Calculated density and mean nearest-neighbour distance of crystals that contain rhodium

The table lists the calculated density and mean nearest-neighbour distance of 8 crystals that contain rhodium, obtained at the PBEsol level with GPAW. Unlike the other columns, the mean atomic mass required no calculation beyond the formula.

| crystal | structure | density (g/cm³) | mean atomic mass (u) | mean nearest-neighbour distance (Å) |
|---|---|---|---|---|
| BaRh2 | cubic Laves | 9.557 | 114.38 | 2.92 |
| RhPb | P6/mmm | 12.469 | 155.06 | 2.77 |
| TaRh6W | P4/mmm | 14.396 | 122.78 | 2.70 |
| Rh3Te4 | C2/m | 9.070 | 117.02 | 2.63 |
| Ti2MnRh | P4/mmm | 7.784 | 63.40 | 2.57 |
| Al8NiRhIr2 | C222 | 6.825 | 63.49 | 2.53 |
| Rh5B4 | P6_3/mmc | 9.637 | 61.98 | 2.12 |
| CdRh2O4 | spinel | 7.479 | 54.60 | 2.07 |

Crystals with a higher mean atomic mass mostly had a larger mean nearest-neighbour distance as well. The tendency did not hold for TaRh6W and BaRh2. Although TaRh6W had the higher mean atomic mass, 122.78 u against 114.38 u, its mean nearest-neighbour distance was smaller (2.70 Å against 2.92 Å).